This section records the layer spacing and minimum direct gap calculated for 7 sheets that contain tungsten. All values came from r2SCAN+D3(BJ) calculations carried out in the unnamed plane-wave code.

| crystal | form | layer spacing (Å) | minimum direct gap (eV) |
|---|---|---|---|
| WTeSe | 3 layers | 6.81 | 0.3 |
| WMoTe4 | 2 layers | 7.11 | 1.1 |
| WMoSe3S | 2 layers | 6.48 | 1.3 |
| W2Mo3Se7S3 | 2 layers | 6.46 | 1.5 |
| WMoO4 | 2 layers | 5.00 | 1.8 |
| WS2 | 3 layers | 6.21 | 1.9 |
| HfW2O8 | 2 layers | 5.94 | 4.4 |

The minimum direct gap ranged from 0.3 eV for WTeSe to 4.4 eV for HfW2O8. A smaller minimum direct gap was usually found in the crystals whose layer spacing was larger. This tendency did not hold for WMoTe4 and WTeSe. Although WMoTe4 had the larger layer spacing (7.11 Å against 6.81 Å), its minimum direct gap of 1.1 eV was larger than the 0.3 eV of WTeSe. Splitting the table gave a mean minimum direct gap of 1.0 eV for the 3 crystals that contain selenium and of 2.3 eV for the others.